### Films that contain silicon: minimum direct gap, electron affinity and ionisation energy

What follows are the calculated minimum direct gap, electron affinity and ionisation energy of 16 films that contain silicon. The method was LDA, and the program was SIESTA. The crystal structures were relaxed beforehand with PBE.

```
crystal          crystal structure              film  minimum direct gap (eV)  electron affinity (eV)  ionisation energy (eV)
SiO2(0001)                  P3_221             9.2 Å                     3.69                     5.0                   8.668
MgSiN2(010)                 Pna2_1             9.7 Å                     3.15                     2.7                   5.609
SiC(10-10)                  P6_3mc  10.7 Å, H-capped                     2.52                     2.6                   5.110
Al4SiO8(001)                  C2/m            14.8 Å                     2.43                     4.4                   6.881
Si3N4(0001)                 P6_3/m             5.9 Å                     2.20                     4.1                   6.316
SnSiO4(100)                P-42_1m             6.8 Å                     1.75                     6.1                   7.806
Si5Sn(11-20)                  P3m1   6.0 Å, H-capped                     1.41                     3.5                   4.915
Si2GeSn(11-20)                 R3m   6.2 Å, H-capped                     1.41                     3.4                   4.828
Si3Sn(11-20)                   R3m   6.1 Å, H-capped                     1.40                     3.5                   4.928
SiGe(11-20)                   R-3m   6.0 Å, H-capped                     1.39                     3.4                   4.815
SiGe4(001)                    C2/m  11.0 Å, H-capped                     1.15                     3.7                   4.813
Si3C(11-20)                    R3m             3.4 Å                     1.03                     4.3                   5.050
Si2Sn(100)                   I-4m2   6.2 Å, H-capped                     0.94                     3.8                   4.690
Si7Ge(010)                    Cmm2   9.5 Å, H-capped                     0.92                     4.0                   4.717
Si3Ge(010)                    Imm2  19.3 Å, H-capped                     0.49                     4.1                   4.473
Si2Ge5C3(11-20)                R3m             6.9 Å                     0.25                     4.5                   4.717
```

- Crystals with a higher ionisation energy tend to have a larger minimum direct gap as well.
- Compare SnSiO4(100) with MgSiN2(010). The ionisation energy is 7.806 eV for SnSiO4(100) and 5.609 eV for MgSiN2(010). The minimum direct gap is 1.75 eV for SnSiO4(100) and 3.15 eV for MgSiN2(010). So SnSiO4(100) has the higher ionisation energy but the smaller minimum direct gap.
- Si3C(11-20) and Si2GeSn(11-20) likewise do not fit. The ionisation energy of Si3C(11-20) (5.050 eV) is higher than that of Si2GeSn(11-20) (4.828 eV). The minimum direct gap of Si3C(11-20) (1.03 eV) is nevertheless smaller than that of Si2GeSn(11-20) (1.41 eV).
- By ionisation energy, SiC(10-10) and Si3C(11-20) are close to twins, at 5.110 eV and 5.050 eV. By minimum direct gap, they are clearly apart, at 2.52 eV and 1.03 eV.
- Of all the crystals here, SiO2(0001) has the largest minimum direct gap, at 3.69 eV. Si2Ge5C3(11-20) has the smallest, at 0.25 eV.
- Among the crystals, 3 contain oxygen. Their mean minimum direct gap is 2.62 eV, compared with 1.40 eV for the others.